Using MS2 as implemented in VASP, the ionisation energy and minimum direct gap of 9 films with (001) faces were calculated. The results are shown below. The crystal structures had been relaxed with PBEsol before these calculations.

```
crystal	crystal structure	film	ionisation energy (eV)	minimum direct gap (eV)
RbCl(001)	rock salt	16.4 Å	6.238	5.429
Bi2Se3(001)	Pnma	11.4 Å	5.546	1.355
Na2Li3F5(001)	–	10 Å, Na at the surface	6.516	5.942
ZnO(001)	rock salt	6.4 Å	5.112	2.374
RbTcO4(001)	I4_1/a	9.8 Å	7.690	3.825
Sr2PbSe3(001)	–	9 Å, Sr at the surface	4.066	1.349
MgS(001)	rock salt	12.9 Å	5.683	3.779
LiF(001)	–	10 Å, Li at the surface	7.872	7.355
HfTiO4(001)	P2_1	5.0 Å	4.766	3.061
```

Where the ionisation energy is higher, the minimum direct gap is mostly larger as well. For Bi2Se3(001) (ionisation energy 5.546 eV, minimum direct gap 1.355 eV) and HfTiO4(001) (ionisation energy 4.766 eV, minimum direct gap 3.061 eV), the tendency fails: the higher ionisation energy belongs to Bi2Se3(001), yet its minimum direct gap is smaller. The minimum direct gap is largest for LiF(001) and smallest for Sr2PbSe3(001), with values of 7.355 eV and 1.349 eV.